Calculations with r2SCAN in the unnamed plane-wave code were carried out for 9 films with (11-20) faces. The table gives the resulting work function, mean nearest-neighbour distance and surface energy.

| crystal | crystal structure | film | work function (eV) | mean nearest-neighbour distance (Å) | surface energy (J/m²) |
|---|---|---|---|---|---|
| PdTe(11-20) | NiAs type | 6.2 Å | 4.8 | 2.6817 | 0.5 |
| HfTiNbN3(11-20) | P3m1 | 9.3 Å | 3.1 | 2.0722 | 2.5 |
| VMoN2(11-20) | P-6m2 | 4.2 Å | 4.0 | 1.9940 | 2.9 |
| TaGe2(11-20) | P6_222 | 9.1 Å | 4.2 | 2.6151 | 1.5 |
| Al6NiCuPt2(11-20) | P3m1 | 8.3 Å | 4.8 | 2.4568 | 1.5 |
| ZnBe6Ni(11-20) | R-3m | 3.7 Å | 5.0 | 2.1723 | 1.7 |
| ThCd2(11-20) | P6/mmm | 7.5 Å | 4.0 | 3.0844 | 1.0 |
| Hf2Ti2C3N(11-20) | R-3m | 4.7 Å | 3.7 | 2.1399 | 3.7 |
| ZrTiC2(11-20) | R-3m | 9.5 Å | 3.4 | 2.1124 | 3.4 |

A larger mean nearest-neighbour distance generally goes together with a lower surface energy in this table. Comparing Hf2Ti2C3N(11-20) with HfTiNbN3(11-20) gives a counterexample. The mean nearest-neighbour distance is larger for Hf2Ti2C3N(11-20) (2.1399 Å against 2.0722 Å), while the surface energy is higher (3.7 J/m² against 2.5 J/m²). With values of 2.1723 Å and 2.1399 Å, ZnBe6Ni(11-20) and Hf2Ti2C3N(11-20) hardly differ in mean nearest-neighbour distance. Their surface energy, however, is 1.7 J/m² and 3.7 J/m² respectively. ThCd2(11-20) shows the largest mean nearest-neighbour distance, 3.0844 Å, whereas VMoN2(11-20) shows the smallest, 1.9940 Å.